Crystals of three elements: effective electron mass, volume per atom and formation energy

Calculations with r2SCAN in the unnamed code supplied the effective electron mass, volume per atom and formation energy for the 8 crystals of three elements listed here.

```
crystal	structure	electron mass (mₑ)	volume per atom (Å³)	formation energy (eV/atom)
Al2SbAs	Pmn2_1	0.34	25.995	-0.43
Na3VTe4	P-43m	2.74	53.557	-0.68
AgAsN2	I-42d	0.20	12.800	0.50
Li3VTe4	P-43m	1.92	35.633	-0.74
Ag5PS4	Cmc2_1	0.35	20.399	-0.16
Na6SO5	P3	0.60	13.802	-1.16
GaBiO3	I4/mcm	0.26	11.511	-1.57
AlGa2N3	P3m1	0.24	11.051	-0.97
```

There is a general tendency for the effective electron mass to be larger where the volume per atom is larger. One departure from the rule concerns Al2SbAs and Na6SO5. Although Al2SbAs has the larger volume per atom (25.995 Å³, compared with 13.802 Å³), its effective electron mass of 0.34 mₑ is smaller than the 0.60 mₑ of Na6SO5.